Calculations with MACE-MPA-0 in MACE 0.3.16 gave the estimated Vickers hardness and volume per atom of 8 crystals that contain boron, which are collected in the table below.

| crystal | structure | estimated Vickers hardness (GPa) | volume per atom (Å³) |
|---|---|---|---|
| AlB5As2P4 | Cm | 9.5 | 13.537 |
| B4SbAsP2 | Pmm2 | 10.0 | 13.785 |
| Al3B3AsP5 | Pmm2 | 6.2 | 16.192 |
| InBP2 | R3m | 3.4 | 18.270 |
| AlBSbP | I2_12_12_1 | 4.5 | 19.440 |
| AlGa2BAs4 | Cm | 5.3 | 21.143 |
| AlGa2BSb4 | Cm | 3.8 | 26.767 |
| Ga2InBSb4 | P3m1 | 3.4 | 28.331 |

The largest volume per atom in the table was that of Ga2InBSb4 (28.331 Å³), and the smallest was that of AlB5As2P4 (13.537 Å³). The table showed a tendency for the estimated Vickers hardness to be lower in crystals where the volume per atom was larger. Compared with InBP2, AlGa2BAs4 had a larger volume per atom, 21.143 Å³ against 18.270 Å³, and yet a higher estimated Vickers hardness, 5.3 GPa against 3.4 GPa, contrary to the tendency.